The table below lists the Young's modulus and maximum atomic spin moment of 11 crystals of space group R-3, and every value in it was calculated with PBE in the unnamed plane-wave code.

```
crystal	Young's modulus (GPa)	max. spin moment of an atom (μB)
HfCoO3	127.0	2.49
MnPtF6	49.1	3.90
HfFeO3	75.3	3.41
FeAgC2O6	71.2	3.81
MnNiO3	252.4	2.25
MgCoO3	212.8	0.68
MgCuO3	164.8	0.42
TiMnO3	157.6	3.95
TiNiO3	207.0	1.52
MnCoO3	143.4	2.34
MgMnO3	227.8	2.45
```

In most cases, the crystal with the larger maximum atomic spin moment of a pair is also the one whose Young's modulus is lower, so one property tends to fall as the other rises. An exception can be found in MnNiO3 and MgCuO3. With 2.25 μB, MnNiO3 has a larger maximum atomic spin moment than MgCuO3 with 0.42 μB, yet its Young's modulus (252.4 GPa) is higher than the Young's modulus of MgCuO3 (164.8 GPa). Of all the crystals listed, MnNiO3 has the highest Young's modulus (252.4 GPa) and MnPtF6 the lowest (49.1 GPa). If we separate the crystals that contain magnesium from the others, we find a mean Young's modulus of 201.8 GPa for these 3 and 135.4 GPa for the remaining ones.